For 10 films that contain boron, the electron affinity, band gap and mean nearest-neighbour distance were calculated with r2SCAN in VASP and are given in the table.

| crystal | crystal structure | film | electron affinity (eV) | band gap (eV) | mean nearest-neighbour distance (Å) |
|---|---|---|---|---|---|
| InBP2(11-20) | P3m1 | 7.2 Å | 4.149 | 0.87 | 2.0887 |
| BN(110) | zinc blende | 5.1 Å | 3.543 | 3.17 | 1.4817 |
| Al3InBAs5(11-20) | R3m | 5.9 Å | 4.566 | 0.28 | 2.3179 |
| Al2BAs3(010) | Imm2 | 17.1 Å | 3.984 | 0.85 | 2.2265 |
| Mg3BN3(110) | P4/mmm | 8.7 Å | 2.942 | 0.94 | 1.7423 |
| AlBSbN(11-20) | P3m1 | 6.8 Å | 3.906 | 0.61 | 1.7751 |
| InBSb2(11-20) | P3m1 | 4.0 Å | 4.219 | 0.90 | 2.3560 |
| AlBN2(11-20) | P3m1 | 5.7 Å | 2.412 | 2.86 | 1.5435 |
| GaB2N3(100) | Imm2 | 4.1 Å | 4.412 | 1.41 | 1.5540 |
| AlBSb2(11-20) | R3m | 4.0 Å | 4.041 | 1.33 | 2.3116 |

Most crystals with a larger mean nearest-neighbour distance show a smaller band gap. InBSb2(11-20) and AlBSbN(11-20) are one exception to this tendency: InBSb2(11-20) has the larger mean nearest-neighbour distance (2.3560 Å against 1.7751 Å), yet its band gap is larger (0.90 eV against 0.61 eV).